### Calculated effective hole mass, mean nearest-neighbour distance and Debye temperature for crystals that contain mercury

For 17 crystals that contain mercury, we calculated the effective hole mass, mean nearest-neighbour distance and Debye temperature with PBEsol, using the unnamed code, and collect the results here.

```
crystal       structure  hole mass (mₑ)  mean nearest-neighbour distance (Å)  elastic Debye temperature (K)
Mg2ZnHgS4         I-42m           0.436                                 2.38                          265.2
Zn3HgSe2S2         P3m1           0.244                                 2.38                          248.9
ZnHgS2           P6_3mc           0.165                                 2.38                          226.2
ZnCdHgS3           Imm2           0.213                                 2.43                          224.9
ZnCd3HgS5            Cm           0.254                                 2.44                          223.3
Mg2Zn2HgSe5       I-4m2           0.297                                 2.51                          219.3
MgHgS2            I-42d           0.457                                 2.47                          212.6
Mg2CdHg3S6           Cm           0.216                                 2.49                          201.8
Mg3Zn2Hg3Se8       Cmm2           0.203                                 2.51                          195.4
MgCd2Hg3S6           Cm           0.149                                 2.50                          194.1
MgCdHg3S5          Imm2           0.151                                 2.51                          190.5
MgCd2HgSe4        I-42m           0.181                                 2.60                          178.8
MgZn2Hg2Te5       I-4m2           0.106                                 2.71                          170.6
ZnCd2HgTe4           Cm           0.076                                 2.71                          165.3
ZnCd3HgTe5           Cm           0.092                                 2.74                          164.7
Mg2Cd2HgTe5         R3m           0.157                                 2.80                          159.6
Hg3PbS4           P-43m           1.395                                 2.59                          112.0
```

Crystals with a larger mean nearest-neighbour distance tend to have a lower Debye temperature. Despite a mean nearest-neighbour distance of 2.71 Å, larger than the 2.59 Å of Hg3PbS4, MgZn2Hg2Te5 has a Debye temperature of 170.6 K, which is higher than the 112.0 K of Hg3PbS4. A further case is Mg2Zn2HgSe5 against Mg2CdHg3S6. With 2.51 Å, Mg2Zn2HgSe5 has the larger mean nearest-neighbour distance (against 2.49 Å), but its Debye temperature is higher, at 219.3 K compared with 201.8 K. Averaged over the 4 entries that contain tellurium, the Debye temperature is 165.1 K. For the rest it is 207.2 K. In this set, the Debye temperature is highest for Mg2ZnHgS4 (265.2 K) and lowest for Hg3PbS4 (112.0 K). The mean nearest-neighbour distance of MgCd2HgSe4 is 2.60 Å and that of Hg3PbS4 is 2.59 Å, nearly equal, but the Debye temperatures differ clearly, 178.8 K versus 112.0 K.